Results for crystals of space group Immm: shear modulus, transverse speed of sound and volume per atom

The table that follows gives calculated values of shear modulus, transverse speed of sound and volume per atom for 8 crystals of space group Immm. All calculations were run in UPET with PET-OMat-S.

| crystal | shear modulus (GPa) | transverse speed of sound (km/s) | volume per atom (Å³) |
|---|---|---|---|
| Ta2VC3 | 175 | 3.9 | 10.6 |
| Zr3Hf2N5 | 131 | 3.7 | 11.9 |
| Co2Ni3Si10 | 49 | 3.2 | 13.0 |
| Pt2Os | 120 | 2.4 | 15.1 |
| ReW3 | 143 | 2.7 | 15.9 |
| Al2Se3 | 33 | 2.7 | 21.8 |
| CdPb2S3 | 21 | 1.8 | 25.0 |
| SnPb2Se2S | 23 | 1.8 | 28.4 |

Broadly speaking, transverse speed of sound and volume per atom move in opposite directions: the crystals whose transverse speed of sound is higher mostly show a smaller volume per atom. A comparison of Al2Se3 with Pt2Os runs the other way. With 2.7 km/s against 2.4 km/s, the transverse speed of sound of Al2Se3 is higher, while its volume per atom, 21.8 Å³ against 15.1 Å³, is larger.